Films that contain germanium, minimum direct gap, ionisation energy and electron affinity

Calculated values, MS2 in VASP 6.6.1: minimum direct gap, ionisation energy and electron affinity for 10 films that contain germanium, one row per crystal. Geometries: relaxed earlier with PBE, then kept fixed for these calculations.

```
crystal          crystal structure             film  minimum direct gap (eV)  ionisation energy (eV)  electron affinity (eV)
GeSnO4(100)                P-42_1m            9.3 Å                     1.80                   8.250                   6.450
SiGeO4(010)               P2_12_12            9.4 Å                     3.51                   7.638                   4.140
Ge2N2O(010)                 Cmc2_1           11.7 Å                     1.95                   6.779                   4.829
Si2GeN4(010)                P2_1/m            7.5 Å                     1.11                   5.954                   4.843
Ge2TeS(010)                     Cm            6.0 Å                     1.10                   5.107                   4.279
Ge3TeSeS(010)                   Cm           10.0 Å                     0.77                   5.087                   4.335
GeSnTeSe(11-20)                R3m            4.2 Å                     1.15                   5.013                   3.951
Si4GeSn(100)                  Imm2  6.0 Å, H-capped                     1.53                   4.873                   3.344
GeTe(11-20)                    R3m            8.5 Å                     0.82                   4.872                   4.168
Mg4SiGe(11-20)                R-3m            9.0 Å                     0.77                   3.942                   3.172
```

I get the smallest electron affinity for Mg4SiGe(11-20) (3.172 eV) and the largest electron affinity for GeSnO4(100) (6.450 eV). Crystals with a larger electron affinity mostly have a higher ionisation energy as well, though not in every case. I note Ge3TeSeS(010) as an exception. Against SiGeO4(010), it has the larger electron affinity (4.335 eV against 4.140 eV), while its ionisation energy is lower (5.087 eV against 7.638 eV). The electron affinity hardly separates SiGeO4(010) from GeTe(11-20) (4.140 eV against 4.168 eV), while the ionisation energy does: 7.638 eV against 4.872 eV.